Defect formation energy, maximum shift of a host atom and outward shift of the neighbours for a set of point defects in crystals that contain carbon

We calculated the defect formation energy, maximum shift of a host atom and outward shift of the neighbours of 10 point defects in crystals that contain carbon with MACE-MPA-0. The runs were done in MACE. The table shows the results.

```
crystal	crystal structure	defect	defect formation energy (eV)	max. shift of a host atom (Å)	mean outward shift of neighbours (Å)
ZrHf3CN3	I4mm	C vacancy, cell of 31 atoms	2.2	0.0	0.04
Zr2Hf3CN4	Cm	Hf vacancy (site 2 of 3), cell of 29 atoms	3.8	0.1	0.10
KCaCO3F	P-6m2	Ca vacancy, cell of 27 atoms	9.3	0.4	0.14
Ta2W2CN3	Cmm2	W-on-Ta antisite, cell of 32 atoms	1.2	0.0	-0.03
Ti2CN	R-3m	Ti vacancy, cell of 27 atoms	5.8	0.1	0.08
SiC	I-4m2	Si-on-C antisite, −1.2% biaxial strain in the (001) plane, cell of 32 atoms	3.9	0.3	0.28
Ti5CN4	R-3m	N vacancy (site 2 of 2), cell of 39 atoms	2.7	0.1	0.06
Ti4CN3	Cmmm	N vacancy (site 1 of 2), cell of 31 atoms	3.0	0.1	0.09
B4C	R-3m	B vacancy (next to 6 B), cell of 29 atoms	3.1	0.2	0.06
Ti7TaC4	R3m	Ti vacancy (site 3 of 3), cell of 23 atoms	4.1	0.1	0.04
```

The maximum shift of a host atom and the outward shift of the neighbours tend to rise together. A larger maximum shift of a host atom mostly goes with a larger outward shift of the neighbours. The B vacancy in B4C is an exception. Its maximum shift of a host atom is larger than that of the Hf vacancy in Zr2Hf3CN4 (0.2 Å against 0.1 Å). But its outward shift of the neighbours is smaller: 0.06 Å against 0.10 Å.

Defect energies here are for neutral defects. Atoms come from or go to the pure elements.